**Calculated volume per atom, longitudinal speed of sound and Young's modulus of crystals of space group Pm**

The volume per atom, longitudinal speed of sound and Young's modulus in this table were calculated for 11 crystals of space group Pm with PET-OMAD-S. The calculations were run in UPET 0.3.1.

\begin{tabular}{lrrr}
\hline
crystal & volume per atom (Å³) & longitudinal speed of sound (km/s) & Young's modulus (GPa) \\
\hline
TaNbTe5 & 34.51 & 3.57 & 53.6 \\
Zn2Pb2Te3S & 29.07 & 2.97 & 44.0 \\
AlIn5Sb4AsN & 28.66 & 3.67 & 53.8 \\
MgZnCd8Se10 & 27.35 & 3.64 & 41.4 \\
Zn2Pb6Se5S3 & 26.44 & 3.07 & 49.5 \\
Si5Sn3 & 24.89 & 5.05 & 81.0 \\
GaInSeS & 22.61 & 3.24 & 49.6 \\
TaNb3Se6 & 19.56 & 4.20 & 105.8 \\
GaIn3SbN3 & 18.84 & 4.01 & 72.0 \\
TaNbP2 & 17.51 & 5.45 & 147.4 \\
HfV3Si4 & 13.86 & 6.72 & 248.4 \\
\hline
\end{tabular}

As a rule, though with some exceptions, the crystals with the larger volumes per atom have the lower Young's moduli. TaNbTe5 goes against this trend. Its volume per atom is larger than that of MgZnCd8Se10, 34.51 Å³ against 27.35 Å³. Yet its Young's modulus is higher, 53.6 GPa against 41.4 GPa.

Likewise, AlIn5Sb4AsN has a larger volume per atom than Zn2Pb6Se5S3 (28.66 Å³ and 26.44 Å³), and yet the Young's modulus of AlIn5Sb4AsN, 53.8 GPa, is higher than that of Zn2Pb6Se5S3, 49.5 GPa. TaNbTe5 shows the largest volume per atom in the table (34.51 Å³), while the smallest belongs to HfV3Si4 (13.86 Å³).